# Worked example: Young's modulus and band gap of crystals of three elements

Here 7 crystals of three elements are set out with their Young's modulus and band gap. None of these figures is measured: each was computed with RPBE+D3 in VASP.

```
crystal,structure,Young's modulus (GPa),band gap (eV)
BiIO,P4/nmm,47.40,1.510
BiBrO,P4/nmm,56.12,2.200
BiClO,P4/nmm,64.04,2.642
Al2SbAs,P-4m2,86.24,0.787
SrSnO3,cubic perovskite,209.50,0.868
BaSnO3,cubic perovskite,211.37,0.264
InB3N4,P-43m,368.47,3.437
```

The band gap does not follow the Young's modulus in any obvious way here. At one end of the range of Young's moduli stands InB3N4, with 368.47 GPa. At the other end is BiIO, with 47.40 GPa.